**Net spin moment per atom and density of states near the Fermi level computed for crystals that contain vanadium**

The table below lists the net spin moment per atom and density of states near the Fermi level of 15 crystals that contain vanadium, calculated with LDA in SIESTA. Structural relaxation was carried out separately, with PBE+D3(BJ), prior to these calculations.

```json
[
  {"crystal": "HfVTe4 (P2/m)", "net moment per atom (μB)": 0.215, "DOS within 0.2 eV of the Fermi level (states/eV per atom)": 0.568},
  {"crystal": "VPtSe4 (P-3m1)", "net moment per atom (μB)": 0.205, "DOS within 0.2 eV of the Fermi level (states/eV per atom)": 0.449},
  {"crystal": "VPtSe2S2 (P2/m)", "net moment per atom (μB)": 0.186, "DOS within 0.2 eV of the Fermi level (states/eV per atom)": 0.462},
  {"crystal": "VSnSe3S (P3m1)", "net moment per atom (μB)": 0.176, "DOS within 0.2 eV of the Fermi level (states/eV per atom)": 0.376},
  {"crystal": "NbVSe4 (P-6m2)", "net moment per atom (μB)": 0.137, "DOS within 0.2 eV of the Fermi level (states/eV per atom)": 0.685},
  {"crystal": "VAsSe4 (P-6m2)", "net moment per atom (μB)": 0.136, "DOS within 0.2 eV of the Fermi level (states/eV per atom)": 0.462},
  {"crystal": "Hf2VSe6 (C2/m)", "net moment per atom (μB)": 0.130, "DOS within 0.2 eV of the Fermi level (states/eV per atom)": 0.554},
  {"crystal": "VSbAs2Cl2 (P3m1)", "net moment per atom (μB)": 0.106, "DOS within 0.2 eV of the Fermi level (states/eV per atom)": 0.563},
  {"crystal": "LiVNCl (P-6m2)", "net moment per atom (μB)": 0.095, "DOS within 0.2 eV of the Fermi level (states/eV per atom)": 0.529},
  {"crystal": "LiVBrN (P-6m2)", "net moment per atom (μB)": 0.091, "DOS within 0.2 eV of the Fermi level (states/eV per atom)": 0.522},
  {"crystal": "VSnSe2S2 (Pm)", "net moment per atom (μB)": 0.090, "DOS within 0.2 eV of the Fermi level (states/eV per atom)": 0.503},
  {"crystal": "VBiSe4 (P2/m)", "net moment per atom (μB)": 0.047, "DOS within 0.2 eV of the Fermi level (states/eV per atom)": 0.508},
  {"crystal": "VWS4 (P-6m2)", "net moment per atom (μB)": 0.000, "DOS within 0.2 eV of the Fermi level (states/eV per atom)": 0.504},
  {"crystal": "TiVS4 (P2/m)", "net moment per atom (μB)": 0.000, "DOS within 0.2 eV of the Fermi level (states/eV per atom)": 0.583},
  {"crystal": "VBiS4 (P2/m)", "net moment per atom (μB)": 0.000, "DOS within 0.2 eV of the Fermi level (states/eV per atom)": 0.363}
]
```

At one end of the density of states near the Fermi level range stands NbVSe4 with 0.685 states/eV per atom. At the other end stands VBiS4 with 0.363 states/eV per atom. Plotting the density of states near the Fermi level against the net spin moment per atom for these entries gives no recognizable trend. Split the table into the 6 crystals that contain sulfur and the rest. The mean density of states near the Fermi level is 0.465 states/eV per atom for the first group and 0.538 states/eV per atom for the second.